## A table of density, formation energy and mean nearest-neighbour distance for crystals that contain tin

The values in the table below are the density, formation energy and mean nearest-neighbour distance of 14 crystals that contain tin, calculated with PET-OMAD-S using UPET 0.3.1. It is worth remembering that some of these crystals exist only on paper, and calculations of this kind don't show whether all of them can be made.

| crystal | structure | density (g/cm³) | formation energy (eV/atom) | mean nearest-neighbour distance (Å) |
|---|---|---|---|---|
| SnPb3Te4 | Pm-3m | 7.90 | -0.35 | 3.204 |
| Sn4Se3S | Pmmm | 6.02 | -0.44 | 2.928 |
| Ag2AuSn | Pmm2 | 11.75 | 0.05 | 2.866 |
| CuAg5Sn2 | Pmm2 | 10.02 | -0.01 | 2.860 |
| TiSnAs2Te2 | Imm2 | 6.95 | -0.31 | 2.788 |
| GeSn2TeSe3 | Cm | 6.14 | -0.27 | 2.775 |
| ScCuSn | half-Heusler | 6.50 | -0.61 | 2.662 |
| Cu2AuPdSn2 | Cmcm | 10.90 | -0.20 | 2.648 |
| CdSnAs2 | R3m | 5.61 | -0.04 | 2.602 |
| In2CdSnAs3P | P1 | 5.43 | -0.13 | 2.575 |
| Si3GeSn2 | Cm | 4.42 | 0.09 | 2.446 |
| Si3Sn | Pmn2_1 | 3.64 | 0.10 | 2.403 |
| Y3Sn6N11 | P4bm | 5.88 | -0.22 | 2.083 |
| Sn3N4 | P31c | 5.78 | 0.20 | 2.030 |

The largest mean nearest-neighbour distance belongs to SnPb3Te4 and the smallest mean nearest-neighbour distance belongs to Sn3N4, with values of 3.204 Å and 2.030 Å. The mean nearest-neighbour distance follows the density fairly well, in the sense that crystals whose density is higher mostly have a larger mean nearest-neighbour distance too. An example that does not follow the pattern is Cu2AuPdSn2, whose density of 10.90 g/cm³ exceeds the 6.02 g/cm³ of Sn4Se3S, while the mean nearest-neighbour distance of Cu2AuPdSn2 (2.648 Å) is smaller than that of Sn4Se3S (2.928 Å).